**The volume per atom, Poisson's ratio and bulk modulus of crystals of space group P-42m that contain sulfur**

The table below lists the volume per atom, Poisson's ratio and bulk modulus of 6 crystals of space group P-42m that contain sulfur, all of which I calculated with PBEsol in GPAW.

| crystal | volume per atom (Å³) | Poisson's ratio | bulk modulus (GPa) |
|---|---|---|---|
| Ga5CuS8 | 20.392 | 0.2509 | 49.23 |
| ZnIn2S4 | 23.284 | 0.2754 | 43.39 |
| LiVCu2S4 | 21.009 | 0.2940 | 28.41 |
| Li2VCuS4 | 23.345 | 0.2983 | 18.39 |
| Cd4Te2SeS | 29.892 | 0.3602 | 48.84 |
| Cd4TeSe2S | 28.490 | 0.3640 | 51.83 |

When I compared the volume per atom with the Poisson's ratio, a larger volume per atom was most of the time linked to a higher Poisson's ratio. I noticed at least one case that does not fit. With 23.284 Å³, the volume per atom of ZnIn2S4 is larger than the 21.009 Å³ of LiVCu2S4, but the Poisson's ratio of ZnIn2S4 is lower, at 0.2754 against 0.2940.

The mean volume per atom is 21.582 Å³ among the 3 crystals that contain copper and 27.222 Å³ among those that do not. At the top of the range for volume per atom is Cd4Te2SeS with 29.892 Å³, and at the bottom is Ga5CuS8 with 20.392 Å³.